**Band gaps for a set of crystals of space group C2 that contain tin**

The table lists the band gaps of 9 crystals of space group C2 that contain tin, as calculated with r2SCAN in the unnamed code. Before the present calculations, all structures had been relaxed using PBEsol. The mean atomic mass listed in the table is obtained from the formula alone.

```
crystal	mean atomic mass (u)	band gap (eV)
Si2Ge3SnN8	36.1	2.40
SiSn3O8	42.7	1.94
Sn3CO8	41.3	1.70
Ge3Sn3N8	49.0	1.00
Si6Ge7Sn	56.8	0.77
Si3Ge5Sn2	68.5	0.71
SiGe5Sn2Pb2	104.3	0.00
Ge7SnPb6	133.6	0.00
Ge5Sn2Pb3	122.2	0.00
```

Averaged over the 3 crystals that contain lead, the band gap is 0.00 eV, compared with 1.42 eV for the rest of the table. A higher mean atomic mass is in general accompanied by a smaller band gap. One departure is seen for SiSn3O8, whose mean atomic mass of 42.7 u is higher than the 41.3 u of Sn3CO8, while its band gap of 1.94 eV is larger than the 1.70 eV of Sn3CO8.